## Density of states near the Fermi level and volume per atom of crystals of space group R3m

We calculate the density of states near the Fermi level and volume per atom of 9 crystals of space group R3m with PBE, running VASP, and collect the results in this table. We derive the mean atomic mass from the chemical formula, not from the calculations.

```
crystal,DOS within 0.2 eV of the Fermi level (states/eV per atom),mean atomic mass (u),volume per atom (Å³)
Al2CoCu2,0.660,48,13.2
FeAgSO,0.638,53,13.5
Hf2Mo2C3,0.558,84,12.8
CrCdTe2,0.530,105,33.2
MgGeBiP,0.373,84,26.4
Li4Au2GePb,0.257,88,17.1
SiGeSn2,0.199,85,28.9
Hg2BiBr,0.186,173,40.1
LuYBiSb,0.153,149,30.0
```

The mean atomic mass and the density of states near the Fermi level tend to move in opposite directions: a higher mean atomic mass usually comes with a lower density of states near the Fermi level. Compare CrCdTe2 with SiGeSn2: CrCdTe2 has a higher mean atomic mass (105 u against 85 u), and still its density of states near the Fermi level is higher (0.530 states/eV per atom against 0.199 states/eV per atom).